Using CP2K with optB88-vdW, the bulk modulus, density and Young's modulus were calculated for 6 crystals that contain molybdenum. The table below shows what came out.

\begin{tabular}{lrrr}
\hline
crystal & bulk modulus (GPa) & density (g/cm³) & Young's modulus (GPa) \\
\hline
WMo (CsCl type) & 282.8 & 14.591 & 344.18 \\
NbWMo6 (Pmmm) & 253.4 & 10.909 & 289.44 \\
NbMo3 (P4/mmm) & 237.0 & 9.602 & 268.93 \\
MoP (WC type) & 212.1 & 7.151 & 330.80 \\
MoTeS (P6\_3mc) & 50.4 & 6.395 & 79.35 \\
Mo2SeS3 (P3m1) & 57.4 & 5.357 & 89.29 \\
\hline
\end{tabular}

In this table, a higher bulk modulus mostly comes with a higher density. We should read this as a tendency, since not every pair of crystals follows it. Mo2SeS3 does not follow this pattern. Its bulk modulus of 57.4 GPa is higher than the 50.4 GPa of MoTeS, yet its density, 5.357 g/cm³, is lower than that of MoTeS (6.395 g/cm³). The density spans a range from 5.357 g/cm³ for Mo2SeS3 up to 14.591 g/cm³ for WMo. These are the lowest and highest values in the table.